Computed distance to the site's neighbours and change in volume per atom for chromium-doped crystals that contain oxygen

This table lists 7 chromium-doped crystals that contain oxygen with their distance to the site's neighbours and change in volume per atom. All values were calculated with PET-OMat-S in UPET.

| crystal | crystal structure | defect | mean distance to neighbours (Å) | change in volume (%) |
|---|---|---|---|---|
| RuO2 | Pa-3 | Cr-doped, cell of 24 atoms | 2.030 | 0.02 |
| NiMoO4 | P2/c | Cr-doped, cell of 24 atoms | 2.031 | -0.18 |
| IrO2 | P4_2/mnm | Cr-doped, cell of 24 atoms | 1.999 | -0.57 |
| BiFeO3 | R3c | Cr-doped, cell of 30 atoms | 2.043 | -0.71 |
| Ba2MnO3 | C2/c | Cr-doped, cell of 24 atoms | 2.065 | -0.86 |
| Bi2SeO2 | I4/mmm | Cr-doped, cell of 25 atoms | 2.034 | -0.94 |
| MnSnO3 | R-3 | Cr-doped, cell of 40 atoms | 2.052 | -1.52 |

At the top end of the distance to the site's neighbours range stands Cr-doped Ba2MnO3 with 2.065 Å. The bottom end is Cr-doped IrO2 with 1.999 Å. Sorting by distance to the site's neighbours brings out a trend: the change in volume per atom is mostly smaller where the distance to the site's neighbours is larger, even if not in every case. Against this tendency, Cr-doped RuO2 has a larger distance to the site's neighbours than Cr-doped IrO2 (2.030 Å against 1.999 Å) but a larger change in volume per atom (0.02 % against -0.57 %).